Computed maximum gap near the Fermi level and maximum atomic spin moment for point defects in crystals that contain antimony

Calculated values, HSE06 in VASP: maximum gap near the Fermi level and maximum atomic spin moment for 8 point defects in crystals that contain antimony, one row per crystal. The crystal structures had been relaxed with PBE+D3(BJ) before these calculations.

```
crystal	crystal structure	defect	max. gap near the Fermi level (eV)	max. spin moment of an atom (μB)
Sb2Te3	R-3m	Sb vacancy, cell of 34 atoms	0.3	0.07
BiSbTe2Se	R3m	Sb vacancy (next to 3 Se and 3 Te), cell of 29 atoms	0.5	0.08
SbI3	P-31m	I vacancy, cell of 23 atoms	0.7	0.14
Bi2Sb2Te3Se3	R3m	Sb vacancy (site 2 of 2), cell of 29 atoms	0.4	0.16
ScSb3Te4Se2	R3m	Te-on-Sb antisite (site 2 of 3), cell of 30 atoms	0.4	0.16
Sb4S4I3Br	Pm	As-doped, cell of 24 atoms	1.1	0.18
SbSeI	Pnma	12.5% Te	0.9	0.43
SbSI	Pnma	Te-doped, cell of 24 atoms	1.0	0.45
```

I get the smallest maximum gap near the Fermi level for the Sb vacancy in Sb2Te3 (0.3 eV) and the largest maximum gap near the Fermi level for As-doped Sb4S4I3Br (1.1 eV). The maximum atomic spin moment and the maximum gap near the Fermi level tend to rise together in this table, although a few rows break the pattern. I note the Sb vacancy in Bi2Sb2Te3Se3 as an exception. Against the Sb vacancy in BiSbTe2Se, it has the larger maximum atomic spin moment (0.16 μB against 0.08 μB), while its maximum gap near the Fermi level is smaller (0.4 eV against 0.5 eV). Mean maximum gap near the Fermi level: 0.4 eV over the 4 crystals that contain tellurium, 0.9 eV over all others.